**Crystals of four elements: Fermi velocity and density of states near the Fermi level**

This table gives the Fermi velocity and density of states near the Fermi level of 7 crystals of four elements. The values come from PBE calculations run in PySCF. The mean atomic mass follows directly from the formula of each crystal.

| crystal | structure | mean Fermi velocity (×10⁵ m/s) | DOS within 0.2 eV of the Fermi level (states/eV per atom) | mean atomic mass (u) |
|---|---|---|---|---|
| SnGeSiC | Pmm2 | 7.5 | 0.36 | 58 |
| AlSbAsP | Pmm2 | 5.7 | 0.26 | 64 |
| ZnNiRuSn | P4mm | 4.9 | 0.42 | 86 |
| GaInSbN | P3m1 | 4.4 | 0.21 | 80 |
| MnAlNiAg | P4mm | 3.9 | 0.53 | 62 |
| WMoSiN | Pmm2 | 3.7 | 0.42 | 80 |
| ZnFeNiSn | P4mm | 3.2 | 0.67 | 75 |

The density of states near the Fermi level mostly falls as the Fermi velocity rises. Crystals with a higher Fermi velocity usually show a lower density of states near the Fermi level. Against the trend, the density of states near the Fermi level of SnGeSiC is higher than that of GaInSbN, at 0.36 states/eV per atom against 0.21 states/eV per atom. This holds although the Fermi velocity of SnGeSiC is higher, at 7.5 ×10⁵ m/s against 4.4 ×10⁵ m/s. ZnFeNiSn has the highest density of states near the Fermi level, with 0.67 states/eV per atom. GaInSbN has the lowest, with 0.21 states/eV per atom.